We calculated the distance to the site's neighbours, substitution energy and change in volume per atom of 7 point defects in crystals that contain strontium with LDA, using the unnamed code. The values are collected below.

```
crystal      crystal structure                      defect  mean distance to neighbours (Å)  substitution energy (eV)  change in volume (%)
Sr2Cu3Cl2O4             I4/mmm  Se-doped, cell of 33 atoms                           2.9177                      2.50                 −1.33
Sr3CdIrO6                 R-3c  Fe-doped, cell of 44 atoms                           1.8916                     −1.60                 −1.15
SrCaAs4C2                 Pmmm  La-doped, cell of 32 atoms                           2.6471                     −0.32                 −1.10
BaSrNb2O6                Fm-3m  In-doped, cell of 30 atoms                           2.0881                      3.19                  1.42
SrCuSO                      Pm  As-doped, cell of 32 atoms                           2.2777                      1.07                  0.07
Sr2TiRuO6               P4/mmm  Ba-doped, cell of 40 atoms                           2.7665                      0.15                  0.77
SrTiO3        cubic perovskite  Ni-doped, cell of 40 atoms                           1.8699                      8.15                 −1.70
```

The distance to the site's neighbours and the substitution energy show no clear relation in this table. The highest substitution energy in the table belongs to Ni-doped SrTiO3 (8.15 eV), the lowest to Fe-doped Sr3CdIrO6 (−1.60 eV). Fe-doped Sr3CdIrO6 and Ni-doped SrTiO3 are almost equal in distance to the site's neighbours, 1.8916 Å and 1.8699 Å, while the substitution energy is −1.60 eV for Fe-doped Sr3CdIrO6 and 8.15 eV for Ni-doped SrTiO3. Only neutral defects are considered. Their energies assume atoms are exchanged with the pure elements.